Table of effective electron mass, band gap and effective hole mass for crystals of four elements

This entry covers 20 crystals of four elements. Their effective electron mass, band gap and effective hole mass were calculated with mBJ, using VASP. Before these calculations, each structure had been relaxed with PBEsol. Unlike the other columns, the mean atomic mass follows directly from the formula.

| crystal | structure | electron mass (mₑ) | band gap (eV) | hole mass (mₑ) | mean atomic mass (u) |
|---|---|---|---|---|---|
| Mg4TeSe2S | P2/m | 0.312 | 1.7 | 0.408 | 52 |
| GaIn3Sb3As | Cm | 0.033 | 0.4 | 0.075 | 107 |
| Mg2Zn3SeS4 | R3m | 0.280 | 3.3 | 0.568 | 45 |
| SiGeSn2O8 | Pmmm | 0.315 | 2.9 | 2.149 | 39 |
| Si2SnPbO8 | Imm2 | 0.303 | 2.5 | 1.837 | 43 |
| YScAlN3 | I4mm | 0.368 | 1.3 | 0.494 | 34 |
| Hf2SiGeO8 | P-4m2 | 0.695 | 4.3 | 3.123 | 49 |
| SiGeAs2O | P2_1 | 0.372 | 1.2 | 0.602 | 53 |
| ZnBeTeSe | P3m1 | 0.228 | 2.6 | 0.427 | 70 |
| ZrTiGe2O6 | I4mm | 0.459 | 2.5 | 0.750 | 38 |
| ZnPbTeSe | P3m1 | 0.468 | 1.1 | 0.450 | 120 |
| HfSnPb2O6 | I4/m | 0.373 | 3.4 | 1.028 | 81 |
| TiCdH2O4 | Pm | 2.977 | 3.5 | 1.348 | 28 |
| Hf4Zn3SnO12 | Im-3 | 1.095 | 4.6 | 4.445 | 61 |
| Cs3KAg4O4 | Imm2 | 0.529 | 2.6 | 1.787 | 78 |
| SrCaTi2O6 | Amm2 | 0.845 | 3.1 | 1.429 | 32 |
| CaZrAl2O6 | P4/mmm | 0.800 | 2.6 | 0.926 | 28 |
| LuTa2AlO8 | P2 | 2.190 | 5.0 | 2.323 | 58 |
| ZnGaInSe4 | I-4 | 0.204 | 2.2 | 0.405 | 81 |
| AlGa3SbAs3 | Pm | 0.094 | 0.7 | 0.186 | 73 |

TiCdH2O4 has the largest effective electron mass in the table, at 2.977 mₑ. GaIn3Sb3As has the smallest, at 0.033 mₑ. Crystals with a larger effective hole mass mostly have a larger effective electron mass as well. The tendency has exceptions. Compare Si2SnPbO8 with ZnPbTeSe. The effective hole mass of Si2SnPbO8 is larger, at 1.837 mₑ versus 0.450 mₑ. Its effective electron mass, at 0.303 mₑ versus 0.468 mₑ, is smaller all the same.

The calculations say nothing about whether these crystals can be made. Some have only been computed.